Calculated maximum gap near the Fermi level and substitution energy of point defects in crystals that contain oxygen

The table below lists the maximum gap near the Fermi level and substitution energy of 18 point defects in crystals that contain oxygen. I calculate all values with PBEsol in SIESTA.

\begin{tabular}{lrrrr}
\hline
crystal & crystal structure & defect & max. gap near the Fermi level (eV) & substitution energy (eV) \\
\hline
SnSiO4 & C222\_1 & Ta-doped, cell of 24 atoms & 3.05 & -3.54 \\
Cs2CdSe2O6 & R-3m & Zn-doped, cell of 44 atoms & 3.67 & -0.22 \\
MgZnSi2O6 & R3 & Ga-doped, cell of 40 atoms & 3.49 & 2.01 \\
ScGa2InO6 & P-3m1 & Ge-doped, cell of 30 atoms & 1.81 & 1.90 \\
NaNO2 & Imm2 & W-doped, cell of 32 atoms & 1.06 & 2.48 \\
AlAgO2 & P6\_3/mmc & Cl-doped, cell of 32 atoms & 1.05 & 3.98 \\
LaAlO3 & R-3c & Hf-doped, cell of 40 atoms & 4.04 & 4.25 \\
HfGeO4 & Cmmm & Sb-doped, −0.8\% biaxial strain in the (010) plane, cell of 24 atoms & 1.38 & 2.29 \\
CdAs2O6 & P-31m & Ge-doped, cell of 27 atoms & 2.03 & 0.31 \\
LiNb3O8 & Cmcm & Pb-doped, cell of 48 atoms & 2.41 & 2.13 \\
Si3GeO8 & C2 & Ag-doped, cell of 24 atoms & 2.07 & 11.09 \\
MgTa2O6 & P4\_2/mnm & Hf-doped, cell of 36 atoms & 2.99 & 0.59 \\
SrSnO3 & Imma & Bi-doped, cell of 30 atoms & 1.15 & 2.70 \\
Hf2SiSnO8 & I-4m2 & Ge-doped, cell of 48 atoms & 3.56 & -1.78 \\
Hg6Si2O7 & C2/m & Pb-doped, cell of 30 atoms & 0.39 & -0.36 \\
Al2O3 & R3m & Cl-doped, cell of 35 atoms & 3.73 & 6.52 \\
Na3SbO3 & I-43m & P-doped, cell of 28 atoms & 1.46 & 5.02 \\
InGaZnO4 & R3m & Si-doped, cell of 28 atoms & 1.32 & -1.03 \\
\hline
\end{tabular}

Between the substitution energy and the maximum gap near the Fermi level, this table shows no clear relation. Pb-doped Hg6Si2O7 has the smallest maximum gap near the Fermi level, 0.39 eV, and Hf-doped LaAlO3 the largest, 4.04 eV. These are neutral defects, and the energies count atoms as exchanged with the pure elements.